## Results for point defects in crystals that contain yttrium: maximum gap near the Fermi level and defect formation energy

For 7 point defects in crystals that contain yttrium, the maximum gap near the Fermi level and defect formation energy were calculated with PBE, using SIESTA 5.4.2, and the results are collected in the table.

| crystal | crystal structure | defect | max. gap near the Fermi level (eV) | defect formation energy (eV) |
|---|---|---|---|---|
| Y9Sc2InN12 | C2/m | Sc-on-Y antisite (site 3 of 4), cell of 24 atoms | 0.473 | −0.15 |
| LaYAl2O6 | Imm2 | O vacancy (site 2 of 3), cell of 59 atoms | 2.485 | 6.35 |
| Y2MgTe4 | P-6m2 | Te vacancy (4-fold site), cell of 27 atoms | 0.813 | 3.61 |
| YSc6InN8 | Cmmm | In-on-Sc antisite (site 2 of 3), cell of 32 atoms | 0.605 | 4.86 |
| YScGaN3 | P3m1 | Y-on-Ga antisite, cell of 24 atoms | 0.469 | −2.60 |
| Y2TaNbO8 | C2 | O vacancy (site 3 of 4), cell of 23 atoms | 2.584 | 6.35 |
| Y2ScInN4 | I-4m2 | Y-on-Sc antisite, cell of 32 atoms | 0.799 | 0.20 |

Crystals with a larger maximum gap near the Fermi level tend to have a higher defect formation energy as well. The tendency does not hold for the Te vacancy in Y2MgTe4 compared with the In-on-Sc antisite in YSc6InN8. With 0.813 eV its maximum gap near the Fermi level is larger than the 0.605 eV of the In-on-Sc antisite in YSc6InN8, while its defect formation energy of 3.61 eV is lower than 4.86 eV. The defects are neutral, and their energies are for atoms exchanged with the pure elements.